## Crystals of space group R3c: band gap, maximum atomic spin moment and formation energy

Each row of the table belongs to one of 7 crystals of space group R3c and shows its band gap, maximum atomic spin moment and formation energy, as GPAW calculates them with r2SCAN.

\begin{tabular}{lrrr}
\hline
crystal & band gap (eV) & max. spin moment of an atom (μB) & formation energy (eV/atom) \\
\hline
HfNiO3 & 2.75 & 1.64 & -2.6781 \\
ZrNiO3 & 2.71 & 1.64 & -2.6512 \\
VCrO3 & 0.48 & 2.80 & -2.4772 \\
AlFeO3 & 1.23 & 4.09 & -2.3861 \\
VFeO3 & 0.00 & 3.89 & -2.0468 \\
InFeO3 & 1.14 & 4.10 & -1.6635 \\
NiSnO3 & 1.32 & 1.65 & -1.5624 \\
\hline
\end{tabular}

The maximum atomic spin moment and the band gap tend to move in opposite directions: a larger maximum atomic spin moment usually comes with a smaller band gap. AlFeO3 runs against this tendency: its maximum atomic spin moment is larger than that of VCrO3 (4.09 μB against 2.80 μB), yet its band gap is larger (1.23 eV against 0.48 eV). On average, the band gap is 2.26 eV for the 3 crystals that contain nickel and 0.71 eV for the rest.